Density and minimum direct gap across crystals of two elements

The table lists the density and minimum direct gap of 13 crystals of two elements, calculated with r2SCAN+D4 in VASP 6.6.1.

```
crystal               density (g/cm³)  minimum direct gap (eV)
LiF (rock salt)                  2.75                   10.695
Li2Se (antifluorite)             2.91                    4.243
Rb2Se (antifluorite)             3.21                    2.531
TeI2 (rutile)                    4.24                    1.028
GaTe (R3m)                       5.35                    1.112
InTe (R3m)                       5.54                    0.760
CdSe (zinc blende)               5.56                    1.050
ZnTe (R-3m)                      5.68                    1.248
BaO2 (I4/mmm)                    5.70                    2.743
LuF3 (P-3m1)                     7.29                    8.640
HgBr (I4/mmm)                    7.58                    2.886
HgSe (P3_121)                    8.67                    1.139
HgF (I4/mmm)                    10.05                    2.730
```

Knowing the minimum direct gap tells us little about the density here. We split the table: the 3 crystals that contain mercury average 8.77 g/cm³ in density, the others 4.82 g/cm³.